Calculations with PBEsol, run in VASP 6.6.1, supply the bulk modulus and maximum zone-centre phonon frequency without LO shift of the 8 crystals that contain indium in the table.

```
crystal             bulk modulus (GPa)  max. phonon at Γ, no LO shift (cm⁻¹)
GaIn3N4 (P-43m)                  145.6                                596.12
GaInP2 (P4/mmm)                   89.3                                296.63
Al3In2As3P2 (Imm2)                70.4                                404.81
Ga2InAs3 (P3m1)                   62.9                                254.04
GaIn3SbP3 (Pm)                    60.6                                320.22
GaIn4As4P (R3m)                   59.5                                338.96
GaIn3Sb4 (P-43m)                  44.9                                193.16
In3Cu5O4 (C2)                     32.3                                659.09
```

GaIn3Sb4 has the lowest maximum zone-centre phonon frequency without LO shift of the set and In3Cu5O4 the highest, with 193.16 cm⁻¹ and 659.09 cm⁻¹. The maximum zone-centre phonon frequency without LO shift and the bulk modulus show no clear relation in this table.